This section collects longitudinal speed of sound, Debye temperature and Young's modulus for 12 crystals that contain oxygen. All values are my own PBE results from VASP 6.6.1.

| crystal | longitudinal speed of sound (km/s) | elastic Debye temperature (K) | Young's modulus (GPa) |
|---|---|---|---|
| MnSiO4 (Cmmm) | 9.728 | 893.62 | 361.73 |
| TcO3 (ReO3 type) | 8.951 | 705.28 | 294.71 |
| GeSiO3 (cubic perovskite) | 8.634 | 773.60 | 321.67 |
| MgO (wurtzite) | 8.052 | 604.74 | 126.26 |
| CaTiSO2 (P4/mmm) | 8.000 | 620.50 | 180.03 |
| Mg4CdO5 (Immm) | 7.616 | 669.86 | 224.45 |
| AlInO3 (R3m) | 7.289 | 581.91 | 223.64 |
| ZrSiN2O (P2_1) | 6.393 | 448.86 | 101.88 |
| BaCaZr2O6 (Pmm2) | 6.363 | 464.53 | 155.84 |
| Ca6Ge2SO (Fm-3m) | 5.592 | 378.78 | 79.49 |
| NaLi6BiO6 (R-3m) | 5.372 | 386.04 | 71.37 |
| NbBiO4 (P2/c) | 4.751 | 347.43 | 121.01 |

- Of all entries, MnSiO4 shows the highest Debye temperature (893.62 K) and NbBiO4 the lowest (347.43 K).
- On the whole, the longitudinal speed of sound rises with the Debye temperature, though not for every pair.
- Mg4CdO5 and MgO go against this: Mg4CdO5 has the higher Debye temperature of the two (669.86 K against 604.74 K), yet its longitudinal speed of sound is lower (7.616 km/s against 8.052 km/s).
- I find a mean Debye temperature of 705.36 K for the 3 crystals that contain silicon and of 528.79 K for the remainder.